## Band gap and effective electron mass of crystals of four elements, calculated values

Using VASP with PBEsol, the band gap and effective electron mass were calculated for 9 crystals of four elements, and the results are collected below.

| crystal | band gap (eV) | electron mass (mₑ) |
|---|---|---|
| Y2WSiO8 (I-4) | 2.9 | 2.0 |
| Mg3Hf4SnO12 (Im-3) | 4.0 | 1.0 |
| KNaMgF4 (I4mm) | 6.1 | 0.6 |
| HfSiGe2O8 (P3m1) | 3.3 | 0.5 |
| LaYGe2O7 (C2) | 3.9 | 0.5 |
| ZnCdSi4O10 (Amm2) | 2.7 | 0.4 |
| Ca2MnPbO6 (I4/m) | 0.5 | 0.4 |
| Mg8ZnCdO10 (C2/m) | 2.7 | 0.3 |
| Li4Mg4AsP3 (P-43m) | 1.2 | 0.3 |

The table shows a tendency for band gap and effective electron mass to increase together: where the band gap is larger, the effective electron mass is mostly larger. The tendency does not hold for KNaMgF4 and Y2WSiO8. Although KNaMgF4 has a larger band gap (6.1 eV, against 2.9 eV for Y2WSiO8), its effective electron mass of 0.6 mₑ is smaller than the 2.0 mₑ of Y2WSiO8. Measured band gaps are usually larger than those calculated with PBEsol.